## Crystals that contain lithium: maximum zone-centre phonon frequency without LO shift, effective hole mass and minimum optical phonon frequency

The table lists 12 crystals that contain lithium with their maximum zone-centre phonon frequency without LO shift, effective hole mass and minimum optical phonon frequency. We calculate all values with PBE in VASP.

```
crystal     structure  max. phonon at Γ, no LO shift (cm⁻¹)  hole mass (mₑ)  min. optical phonon at Γ (cm⁻¹)
NaLiSO4          P6_3                               1159.72           3.199                           -88.08
LiTaO3         P4/mbm                                875.76           1.808                          -208.26
RbLi3O2         P-3m1                                872.50           6.512                           -56.07
Li2WGeO6          R-3                                861.69           2.250                           -59.99
Li2TaCo3O8       R-3m                                689.55           2.708                            53.27
LiNbO2       P6_3/mmc                                685.97           0.687                            65.08
NaLi6BiO6        R-3m                                571.89           1.731                           -93.13
Li2Be2GeS        P4mm                                524.18           0.482                          -100.03
Li3PSe4         I-42m                                414.28           1.035                            51.91
Li4BrCl3         Cmmm                                391.77           0.907                            83.86
CaLi2I4         P-42m                                288.58           1.742                            33.36
CsLiPb2Cl6     P4/mmm                                248.53           0.240                          -168.41
```

The effective hole mass of RbLi3O2 is 6.512 mₑ. This is the largest value here. The smallest value belongs to CsLiPb2Cl6, at 0.240 mₑ. As a rule, a larger effective hole mass comes with a higher maximum zone-centre phonon frequency without LO shift. The rule is a tendency, not a law. LiNbO2 has an effective hole mass of 0.687 mₑ and a maximum zone-centre phonon frequency without LO shift of 685.97 cm⁻¹. CaLi2I4 has a larger effective hole mass, 1.742 mₑ. Its maximum zone-centre phonon frequency without LO shift, 288.58 cm⁻¹, is nonetheless lower. This pair goes against the trend. We see the same break with Li2TaCo3O8 and LiTaO3. For Li2TaCo3O8, the effective hole mass is 2.708 mₑ and the maximum zone-centre phonon frequency without LO shift is 689.55 cm⁻¹. For LiTaO3, the effective hole mass is 1.808 mₑ and the maximum zone-centre phonon frequency without LO shift is 875.76 cm⁻¹. So Li2TaCo3O8 has the larger effective hole mass, yet its maximum zone-centre phonon frequency without LO shift is lower.

In this table, a negative frequency marks an imaginary phonon mode. Such a mode means the structure is not stable in this form. Calculations like these leave open whether each crystal can actually be made. A few may exist only on paper.